Here we summarize SevenNet-l3i5 calculations in SevenNet 0.13.0 of the density and mean nearest-neighbour distance for 10 crystals that contain ruthenium. The column with the mean atomic mass needs no calculation, since it follows from the formula.

| crystal | mean atomic mass (u) | density (g/cm³) | mean nearest-neighbour distance (Å) |
|---|---|---|---|
| AlRu (CsCl type) | 64.0 | 7.8 | 2.60 |
| RuSbTe (P2_1/c) | 116.8 | 8.6 | 2.64 |
| KRu2BiO6 (Imm2) | 54.6 | 7.2 | 2.09 |
| Sr2ScRuO6 (R-3) | 41.7 | 5.3 | 2.11 |
| In3Ru (P4_2/mnm) | 111.4 | 8.0 | 2.70 |
| VRuO4 (Cmmm) | 36.0 | 5.6 | 1.95 |
| TiAlNiRu (P4mm) | 58.7 | 7.2 | 2.59 |
| Pt2Ru (CdI2 type) | 163.7 | 18.0 | 2.73 |
| SrRuO3 (C2/m) | 47.3 | 5.9 | 2.14 |
| RhRu5 (R32) | 101.4 | 12.1 | 2.66 |

In this table, Pt2Ru has the highest density, at 18.0 g/cm³, and Sr2ScRuO6 the lowest, at 5.3 g/cm³. If you sort the crystals by mean atomic mass, the density mostly increases along with it, though a few crystals break the pattern. The trend does not hold for RuSbTe and RhRu5. With 116.8 u against 101.4 u, RuSbTe has the higher mean atomic mass, and still its density, at 8.6 g/cm³, is lower than that of RhRu5, at 12.1 g/cm³. For RuSbTe the atoms are heavier than for RhRu5, but the volume per atom is larger as well, 22.7 Å³ against 13.9 Å³. This extra room is what makes RuSbTe the less dense crystal. The mean density is 6.0 g/cm³ for the 4 crystals that contain oxygen and 10.3 g/cm³ for all others.